**Table of Young's modulus and formation energy for crystals that contain selenium**

This table gives calculated Young's modulus and formation energy for 17 crystals that contain selenium. The method is PET-OMat-S, and the calculations were done in UPET. The mean atomic mass is given for reference. It is derived from the formula, not computed.

| crystal | structure | mean atomic mass (u) | Young's modulus (GPa) | formation energy (eV/atom) |
|---|---|---|---|---|
| Cu5Se2S3 | R3m | 57.2 | 35.43 | -0.1616 |
| NiSeS | P2_1/c | 56.6 | 97.53 | -0.2139 |
| MnCd4Te4Se | R3m | 109.4 | 35.93 | -0.4155 |
| GaIn3Hg2Se8 | C2 | 103.4 | 35.85 | -0.4708 |
| Pb4TeSeS2 | Cmmm | 137.4 | 58.17 | -0.4794 |
| Pb5Se3S2 | R-3m | 133.7 | 61.75 | -0.5584 |
| Cd5TeSe2S2 | R3m | 91.2 | 41.31 | -0.5764 |
| ZnCd3SeS3 | Ima2 | 72.2 | 53.66 | -0.6631 |
| Zn3CdSe2S2 | Fmm2 | 66.3 | 68.33 | -0.7162 |
| Rb3SbSe4 | I-42m | 86.8 | 5.68 | -0.7697 |
| ScZnAsSe | R3m | 66.1 | 34.03 | -0.7773 |
| Mg2Cd2TeSe3 | Cm | 79.7 | 40.37 | -0.8595 |
| Mg3Te2Se | Immm | 67.8 | 81.84 | -0.9339 |
| Mg6TeSe5 | C2/m | 55.7 | 92.53 | -1.1477 |
| Mg5Se3S2 | I-4m2 | 42.3 | 44.73 | -1.3115 |
| K4SrSe2I2 | P4/mmm | 72.9 | 6.71 | -1.3194 |
| CaY2Te3Se | Pm | 97.1 | 55.39 | -1.5984 |

No clear trend links the Young's moduli to the mean atomic masses in these data. The mean atomic mass of Cu5Se2S3 is 57.2 u, close to the 56.6 u of NiSeS. The Young's modulus, however, is 35.43 GPa for Cu5Se2S3 and 97.53 GPa for NiSeS. The Young's modulus is highest for NiSeS, at 97.53 GPa, and lowest for Rb3SbSe4, at 5.68 GPa.

Such calculations leave open whether every one of these crystals can be made. Some of them exist only on paper.